**Maximum zone-centre phonon frequency without LO shift, minimum optical phonon frequency and mean nearest-neighbour distance across crystals of two elements**

I ran MEAM calculations in LAMMPS for 14 crystals of two elements. The table gives their maximum zone-centre phonon frequency without LO shift, minimum optical phonon frequency and mean nearest-neighbour distance. Mean atomic mass needs no calculation here. The formula alone gives it.

| crystal | structure | max. phonon at Γ, no LO shift (cm⁻¹) | min. optical phonon at Γ (cm⁻¹) | mean atomic mass (u) | mean nearest-neighbour distance (Å) |
|---|---|---|---|---|---|
| Cu3Pt | Cu3Au type | 201.48 | 108 | 96.4 | 2.62 |
| CoCu | NiAs type | 231.48 | 86 | 61.2 | 2.52 |
| NiCu2 | I4/mmm | 241.96 | 141 | 61.9 | 2.52 |
| Ni2Pd | CdI2 type | 253.91 | 106 | 74.6 | 2.55 |
| Ni6Pt | C2/m | 270.05 | 105 | 78.2 | 2.49 |
| CoCu2 | fluorite | 274.56 | 226 | 62.0 | 2.39 |
| Co7Ni | Pmm2 | 294.52 | 156 | 58.9 | 2.49 |
| Co2Pd | CdI2 type | 302.73 | 157 | 74.8 | 2.52 |
| Ni7Pd | Pmmm | 307.35 | 78 | 64.7 | 2.48 |
| FeCo | WC type | 309.79 | 150 | 57.4 | 2.52 |
| Al2Ni | P-3m1 | 314.12 | 205 | 37.6 | 2.53 |
| Mn3Ni5 | Im-3m | 315.85 | −87 | 57.3 | 2.46 |
| TiAl | P4/mmm | 387.23 | 234 | 37.4 | 2.84 |
| Li2Mg | cubic Laves | 415.16 | −35 | 12.7 | 2.96 |

TiAl comes out with the highest minimum optical phonon frequency, 234 cm⁻¹. At the other end is Mn3Ni5, with −87 cm⁻¹. Minimum optical phonon frequency and mean nearest-neighbour distance don't seem to be related here in any clear way. In the phonon table, a negative frequency stands for an imaginary one. An imaginary frequency means that the structure is not stable in this form.